For 10 crystals of space group P4/mmm that contain oxygen, band gaps were calculated with LDA in PySCF and are tabulated below. The calculations use structures previously relaxed with PBEsol. The mean atomic mass requires no calculation beyond the formula.

| crystal | band gap (eV) | mean atomic mass (u) |
|---|---|---|
| Ba2ZrSnO6 | 3.052 | 58 |
| Sr2ZrSnO6 | 3.429 | 48 |
| KHf2BiO6 | 1.913 | 70 |
| Sr2SeO | 2.070 | 68 |
| KZr2BiO6 | 1.871 | 53 |
| KLaTi2O6 | 1.704 | 37 |
| Ba2HfTiO6 | 1.736 | 60 |
| Ca2SO | 2.178 | 32 |
| Ba2MnFeO6 | 0.000 | 48 |
| Ba2TiSnO6 | 1.730 | 54 |

Sr2ZrSnO6 has the largest band gap (3.429 eV), Ba2MnFeO6 the smallest (0.000 eV). Sorting by mean atomic mass reveals no consistent pattern in the band gap. The 3 crystals that contain zirconium have a mean band gap of 2.784 eV, against 1.619 eV for the rest.